Crystals of three elements and their calculated volume per atom and minimum direct gap

The table lists the volume per atom and minimum direct gap of 21 crystals of three elements, as calculated with MS2 in GPAW.

| crystal | structure | volume per atom (Å³) | minimum direct gap (eV) |
|---|---|---|---|
| In2BrCl | R-3m | 33.6 | 1.2 |
| Pb2TeSe | R-3m | 30.9 | 0.5 |
| NbRhSi | half-Heusler | 16.8 | 1.0 |
| InBO3 | R-3c | 10.5 | 3.7 |
| Pb2SeS | P4/mmm | 27.5 | 0.2 |
| Zn3Te2Se | P3m1 | 26.1 | 1.0 |
| TiPdGe | half-Heusler | 17.1 | 1.6 |
| LuBO3 | R-3c | 11.2 | 5.8 |
| Al2SbAs | P3m1 | 26.0 | 0.9 |
| TiSiO4 | F-43m | 20.8 | 4.7 |
| GaCuO2 | P6_3/mmc | 11.1 | 1.9 |
| Ag2SiF6 | Fm-3m | 12.6 | 2.8 |
| KNbSe3 | R3m | 27.2 | 0.8 |
| LiGaSi | half-Heusler | 17.0 | 1.7 |
| Zn2TeSe | R3m | 25.2 | 0.9 |
| LuAgO2 | R-3m | 15.5 | 3.0 |
| LiLuO2 | I4_1/amd | 11.7 | 4.2 |
| BaHfN2 | P4/nmm | 17.8 | 1.4 |
| NbCu3Se4 | P-43m | 22.1 | 1.9 |
| ScAlN2 | P-4m2 | 12.4 | 3.2 |
| BaLiP | P-6m2 | 25.2 | 1.0 |

Crystals with a larger minimum direct gap tend to have a smaller volume per atom. This tendency is not followed by TiSiO4 and GaCuO2. Although TiSiO4 has the larger minimum direct gap (4.7 eV against 1.9 eV), its volume per atom is larger (20.8 Å³ against 11.1 Å³). Among the crystals listed, LuBO3 has the largest minimum direct gap, at 5.8 eV, and Pb2SeS the smallest, at 0.2 eV. The 3 crystals that contain lutetium have a mean minimum direct gap of 4.3 eV, the others one of 1.7 eV.